We calculated the mean nearest-neighbour distance and density of 10 crystals of space group F-43m with PBEsol as implemented in the unnamed code, and the values are collected in the table. Unlike the other columns, the mean atomic mass was derived from the chemical formula rather than from the calculations.

| crystal | mean nearest-neighbour distance (Å) | mean atomic mass (u) | density (g/cm³) |
|---|---|---|---|
| Au5Sn | 2.88 | 184 | 15.95 |
| InAgPdRe | 2.78 | 129 | 12.94 |
| InCuAgPd | 2.73 | 98 | 10.40 |
| LiCoNiGe | 2.41 | 49 | 7.63 |
| YScFe4 | 2.61 | 60 | 6.96 |
| Cr4InAgSe8 | 2.51 | 76 | 5.86 |
| Ga2SbAs | 2.51 | 84 | 5.45 |
| LiMn4CuS8 | 2.26 | 39 | 4.09 |
| Cu6SiO8 | 1.81 | 36 | 4.05 |
| GaAlP2 | 2.36 | 40 | 3.24 |

The mean nearest-neighbour distance ranged from 1.81 Å for Cu6SiO8 to 2.88 Å for Au5Sn. The mean nearest-neighbour distance tended to be larger where the mean atomic mass was higher, with some exceptions. The trend was broken by Ga2SbAs and YScFe4: although the mean atomic mass was higher for Ga2SbAs (84 u) than for YScFe4 (60 u), the mean nearest-neighbour distance of Ga2SbAs was smaller, at 2.51 Å against 2.61 Å.